### Mean nearest-neighbour distance, minimum direct gap and ionisation energy for a set of films that contain tin

Here are calculated values for 8 films that contain tin, covering mean nearest-neighbour distance, minimum direct gap and ionisation energy, obtained with PBE using VASP.

| crystal | crystal structure | film | mean nearest-neighbour distance (Å) | minimum direct gap (eV) | ionisation energy (eV) |
|---|---|---|---|---|---|
| SnCO4(100) | I-4 | 7.3 Å | 1.50 | 2.519 | 7.970 |
| Zn2SnO4(010) | Pbam | 9.7 Å | 1.96 | 1.329 | 6.183 |
| ZnSnO3(001) | C2/m | 15.3 Å | 1.99 | 1.627 | 7.699 |
| ZnSnN2(11-20) | R3m | 6.8 Å | 2.00 | 0.301 | 5.218 |
| SnO2(100) | Pbcn | 7.2 Å | 2.03 | 1.333 | 7.929 |
| Mg2Sn2BiAs3(11-20) | – | 9 Å, Bi at the surface | 2.63 | 0.344 | 4.684 |
| Mg2Sn(111) | antifluorite | 3.9 Å | 2.89 | 0.677 | 3.698 |
| Cs2SnI6(111) | Fm-3m | 7.0 Å | 3.16 | 0.715 | 5.771 |

There is a general tendency for the minimum direct gap to be larger where the ionisation energy is higher, with some exceptions. One pair that goes against the trend is ZnSnN2(11-20) and Mg2Sn(111). The ionisation energy is 5.218 eV for ZnSnN2(11-20) and 3.698 eV for Mg2Sn(111), while the minimum direct gap is 0.301 eV and 0.677 eV, so the minimum direct gap of ZnSnN2(11-20) is smaller despite its higher ionisation energy. For the 4 crystals that contain oxygen, the mean minimum direct gap is 1.702 eV. The rest of the table averages 0.509 eV. For SnCO4(100) and SnO2(100) the ionisation energy is practically the same (7.970 eV and 7.929 eV), whereas the minimum direct gap comes out at 2.519 eV and 1.333 eV respectively. Of all the entries, SnCO4(100) shows the largest minimum direct gap (2.519 eV) and ZnSnN2(11-20) the smallest (0.301 eV).